Runs in GPAW with local orbitals with PBEsol gave the work function and density of states near the Fermi level of the 17 films with (11-20) faces listed in the table.

```
crystal	crystal structure	film	work function (eV)	DOS within 0.2 eV of the Fermi level (states/eV per atom)
AlGaBSb3(11-20)	P3m1	6.2 Å	4.322	0.19
Si2Ge3C(11-20)	P3m1	7.4 Å	4.582	0.24
SrCaSi4(11-20)	–	8 Å, Sr at the surface	3.381	0.34
AuSnBi(11-20)	P3m1	4.2 Å	4.257	0.64
Sn2Sb3(11-20)	–	11 Å, Sn at the surface	4.037	0.57
CuPt(11-20)	R-3m	6.8 Å	4.741	0.61
Al2PN(11-20)	R-3m	7.8 Å	4.602	0.27
ScNbC2(11-20)	R-3m	9.5 Å	3.543	0.29
AlInSbAs(11-20)	R3m	7.8 Å	3.881	0.26
MoC(11-20)	WC type	8.7 Å	4.341	0.46
RuRe(11-20)	R-3m	6.8 Å	4.599	0.99
LiSn2As2(11-20)	R-3m	6.0 Å	4.105	0.24
CaMgSi4(11-20)	–	8 Å, Mg at the surface	4.662	0.29
CaSi2(11-20)	–	8 Å, Ca at the surface	3.875	0.33
Si3GeC2(11-20)	P3m1	4.9 Å	4.430	0.30
Ti2C(11-20)	R-3m	4.6 Å	3.315	1.19
NbVN2(11-20)	P-6m2	8.6 Å	4.016	0.57
```

The density of states near the Fermi level ranged from 0.19 states/eV per atom for AlGaBSb3(11-20) up to 1.19 states/eV per atom for Ti2C(11-20). Across these crystals, the density of states near the Fermi level showed no clear dependence on the work function.